### Ionisation energy, electron affinity and minimum direct gap of single layers that contain selenium

For 6 single layers that contain selenium we calculated the ionisation energy, electron affinity and minimum direct gap with PBE0@PBE, using GPAW. The results are collected in the table below. The structures used here were first relaxed with r2SCAN. The tabulated values were then calculated on those fixed structures.

| crystal | ionisation energy (eV) | electron affinity (eV) | minimum direct gap (eV) |
|---|---|---|---|
| WSe2 | 5.67 | 3.025 | 2.6 |
| CdMoSeO6 | 10.04 | 4.253 | 5.8 |
| PtSnSe4 | 6.38 | 4.184 | 2.5 |
| AlSe | 6.63 | 3.273 | 4.1 |
| Al3Se2S | 6.72 | 3.339 | 3.4 |
| Ga3In3Te2Se4 | 6.37 | 3.519 | 2.6 |

The minimum direct gap spans a range from 2.5 eV for PtSnSe4 up to 5.8 eV for CdMoSeO6. The table shows a positive tendency between ionisation energy and minimum direct gap. A higher ionisation energy mostly comes with a larger minimum direct gap. When PtSnSe4 and WSe2 are compared, the tendency is reversed: PtSnSe4 has the higher ionisation energy, 6.38 eV against 5.67 eV, yet its minimum direct gap is smaller, 2.5 eV against 2.6 eV.